Here 15 films with (10-10) faces are set out with their minimum direct gap, ionisation energy and electron affinity. None of these figures is measured: each was computed with HSE06@PBE in GPAW. Before these calculations were made, each structure was relaxed using PBEsol.

| crystal | crystal structure | film | minimum direct gap (eV) | ionisation energy (eV) | electron affinity (eV) |
|---|---|---|---|---|---|
| GaSb(10-10) | wurtzite | 14.9 Å | 1.163 | 4.67 | 3.8 |
| SiGe(10-10) | wurtzite | 13.6 Å, H-capped | 1.339 | 4.69 | 3.3 |
| Ga3Sb2P(10-10) | – | 11 Å, P at the surface | 0.916 | 5.17 | 4.3 |
| AlSb(10-10) | wurtzite | 7.5 Å | 1.698 | 5.21 | 3.6 |
| PbSnS2(10-10) | R-3m | 7.1 Å | 1.348 | 5.26 | 4.0 |
| SiGe3(10-10) | P6_3mc | 3.4 Å, H-capped | 2.416 | 5.27 | 2.9 |
| SiC(10-10) | wurtzite | 16.0 Å, H-capped | 3.921 | 5.53 | 2.0 |
| ZnTe(10-10) | wurtzite | 3.7 Å | 3.060 | 5.84 | 2.8 |
| CdSe(10-10) | wurtzite | 3.7 Å | 2.541 | 6.13 | 3.6 |
| GaN(10-10) | – | 14 Å, Ga at the surface | 2.897 | 6.55 | 3.7 |
| MgZnO2(10-10) | R-3m | 3.5 Å | 3.093 | 6.77 | 3.7 |
| AgCl(10-10) | wurtzite | 10.9 Å | 2.777 | 7.50 | 4.7 |
| BeO(10-10) | wurtzite | 4.7 Å | 7.061 | 8.25 | 1.2 |
| Li2HfF6(10-10) | P-31m | 4.3 Å | 9.510 | 10.47 | 1.0 |
| GaF3(10-10) | R-3c | 4.3 Å | 6.598 | 11.81 | 5.2 |

As a general tendency, where the minimum direct gap is larger, the ionisation energy is higher too. Compare SiC(10-10) with AgCl(10-10): SiC(10-10) has the larger minimum direct gap, 3.921 eV as against 2.777 eV, and yet its ionisation energy (5.53 eV) is lower than that of AgCl(10-10) (7.50 eV). The minimum direct gap is largest for Li2HfF6(10-10) (9.510 eV) and smallest for Ga3Sb2P(10-10) (0.916 eV).